We calculated the minimum direct gap, surface energy and ionisation energy of 15 films with (110) faces with HSE06, using VASP. The values are collected below.

| crystal | crystal structure | film | minimum direct gap (eV) | surface energy (J/m²) | ionisation energy (eV) |
|---|---|---|---|---|---|
| HfO2(110) | Pca2_1 | 10.9 Å | 5.3 | 1.6 | 6.6 |
| SiO2(110) | rutile | 8.9 Å | 5.6 | 1.4 | 9.0 |
| YTaO4(110) | C2/c | 4.7 Å | 5.8 | 1.0 | 7.4 |
| LaNbO4(110) | C2/c | 14.6 Å | 5.3 | 1.0 | 6.2 |
| AlInP2(110) | I-42d | 8.0 Å | 2.5 | 0.8 | 6.0 |
| Ba2Sn3O8(110) | C2/m | 17.1 Å | 3.7 | 0.8 | 5.9 |
| Sr2MgSb2(110) | Cmc2_1 | 9.2 Å | 1.2 | 0.8 | 3.3 |
| Mg3BN3(110) | P4/mmm | 6.5 Å | 2.2 | 0.8 | 4.4 |
| GaAlSb2(110) | I-42d | 8.7 Å | 1.8 | 0.6 | 5.1 |
| SnS2(110) | I-42d | 10.1 Å | 2.7 | 0.6 | 7.3 |
| ZnMoO4(110) | P2/c | 10.8 Å | 4.2 | 0.5 | 9.2 |
| HC2N3(110) | Cmc2_1 | 11.6 Å | 4.8 | 0.4 | 7.5 |
| Ba3ZnN2O(110) | P4/mmm | 14.4 Å | 1.3 | 0.3 | 2.8 |
| TlCl(110) | rock salt | 11.2 Å | 3.0 | 0.2 | 5.9 |
| CdSn4Se5(110) | I4/m | 13.2 Å | 1.2 | 0.1 | 4.5 |

The ionisation energy and the minimum direct gap tend to rise together: where the ionisation energy is higher, the minimum direct gap is usually larger. Compare ZnMoO4(110) and YTaO4(110): the ionisation energy of ZnMoO4(110) is higher (9.2 eV against 7.4 eV), while its minimum direct gap of 4.2 eV is smaller than the 5.8 eV of YTaO4(110). A further case is SnS2(110) against LaNbO4(110): ionisation energy of 7.3 eV for SnS2(110) and 6.2 eV for LaNbO4(110), so SnS2(110) has the higher ionisation energy, whereas the minimum direct gap of SnS2(110) is smaller (2.7 eV against 5.3 eV).